Calculated values of birefringence, formation energy and mean nearest-neighbour distance follow for 10 crystals of three elements. Method: PBEsol. Program: unnamed code.

\begin{tabular}{lrrr}
\hline
crystal & birefringence, extraordinary less ordinary index & formation energy (eV/atom) & mean nearest-neighbour distance (Å) \\
\hline
BaTiO3 (P4mm) & -0.1433 & -3.23 & 2.084 \\
Li2PbF6 (P321) & -0.0452 & -2.39 & 2.010 \\
LuAlO3 (R-3c) & -0.0410 & -3.33 & 1.943 \\
LaAlO3 (R-3c) & -0.0185 & -3.40 & 2.016 \\
MgAl2O4 (R3m) & -0.0045 & -2.99 & 1.868 \\
TiSiO4 (F-43m) & 0.0000 & -2.93 & 1.653 \\
B4AsP3 (R3m) & 0.0122 & -0.33 & 1.963 \\
Zn6SeS5 (P31m) & 0.0270 & -0.80 & 2.328 \\
ThPbBr6 (P-31c) & 0.0457 & -1.54 & 2.847 \\
InPO4 (I4\_1/amd) & 0.0767 & -2.04 & 1.663 \\
\hline
\end{tabular}

InPO4 has the highest birefringence in the table, at 0.0767, and BaTiO3 the lowest, at -0.1433. As a rule, though with exceptions, a crystal with a higher formation energy here also has a higher birefringence. Not every pair follows the tendency. B4AsP3 has a higher formation energy than InPO4 (-0.33 eV/atom and -2.04 eV/atom), but its birefringence is lower (0.0122 and 0.0767).